Table of band gap and density for crystals that contain lithium

Here are 13 crystals that contain lithium with their band gap and density, calculated with PBE using GPAW. As for the mean atomic mass, that is taken from the formula rather than calculated.

| crystal | structure | band gap (eV) | density (g/cm³) | mean atomic mass (u) |
|---|---|---|---|---|
| LiPt2 | cubic Laves | 0.00 | 12.8 | 132.37 |
| LiCdAg2 | Heusler | 0.00 | 7.7 | 83.77 |
| Li9Pb4 | P6_3/mmc | 0.00 | 5.6 | 68.56 |
| Li2VTe2 | P-4m2 | 0.00 | 4.0 | 64.00 |
| LiMg2Au | Heusler | 0.00 | 5.9 | 63.13 |
| LiAg | CsCl type | 0.00 | 5.9 | 57.41 |
| Li2ZnSnS4 | I-42m | 1.74 | 3.1 | 40.78 |
| LiRhO2 | R-3m | 1.28 | 6.0 | 35.46 |
| Li2TiWO6 | R3 | 3.63 | 5.2 | 34.16 |
| Li3Ge2 | P4/mbm | 0.00 | 3.2 | 33.22 |
| LiZnAl | P4mm | 0.00 | 3.2 | 33.10 |
| LiBeAs | P6_3/mmc | 1.34 | 3.2 | 30.29 |
| Na2Li2SeS | R3m | 2.64 | 2.2 | 28.48 |

LiPt2 has the highest density in the table, at 12.8 g/cm³, and Na2Li2SeS the lowest, at 2.2 g/cm³. On the whole, the density rises with the mean atomic mass in this table. Against this, Li2VTe2 has a higher mean atomic mass than LiRhO2 (64.00 u against 35.46 u), while its density is lower: 4.0 g/cm³ against 6.0 g/cm³. The lower density of Li2VTe2 comes entirely from the space its atoms occupy. Each takes 26.7 Å³ on average, while those of LiRhO2 take 9.8 Å³, and this difference outweighs the heavier atoms of Li2VTe2.

The band gaps here come from PBE, which usually gives smaller values than measurements do.